For 13 crystals of space group P4/mmm, the table gives the density of states near the Fermi level, volume per atom and formation energy. These are calculated values, obtained with PBEsol in Quantum ESPRESSO. Note the difference in origin: the mean atomic mass follows from the formula, while the other values were calculated.

```
crystal    mean atomic mass (u)  DOS within 0.2 eV of the Fermi level (states/eV per atom)  volume per atom (Å³)  formation energy (eV/atom)
TiNiSi4                    36.5                                                        0.4                 14.42                       -0.45
Sr2NbRuO6                  46.5                                                        0.3                 12.50                       -2.51
HfSiCN                     58.1                                                        0.3                 11.00                       -0.34
Na3Ag2                     56.9                                                        0.3                 24.15                        0.09
PtW2Ge5                   115.7                                                        0.8                 15.73                        0.39
K2ZrWS6                    54.6                                                        0.4                 22.83                       -0.94
NbWSi4                     64.8                                                        0.2                 13.86                       -0.51
AlCoNi6                    54.8                                                        1.1                 10.66                       -0.20
CoRuSi4                    45.4                                                        0.4                 13.54                       -0.44
Sc2PCl3                    37.9                                                        0.3                 21.86                       -1.67
Ba2TiTaO6                  59.9                                                        0.2                 13.13                       -3.15
GaAuRu2                   117.2                                                        1.2                 14.30                        0.13
Mn3NiO                     47.9                                                        1.2                 10.75                       -0.14
```

The volume per atom ranges from 10.66 Å³ for AlCoNi6 up to 24.15 Å³ for Na3Ag2. For these crystals, the density of states near the Fermi level does not rise or fall in any regular way with the volume per atom. Although TiNiSi4 and GaAuRu2 are nearly equal in volume per atom, at 14.42 Å³ and 14.30 Å³, they differ clearly in density of states near the Fermi level, at 0.4 states/eV per atom and 1.2 states/eV per atom. Splitting the table in two, we find a mean volume per atom of 11.94 Å³ for the 3 crystals that contain nickel and of 16.29 Å³ for the rest.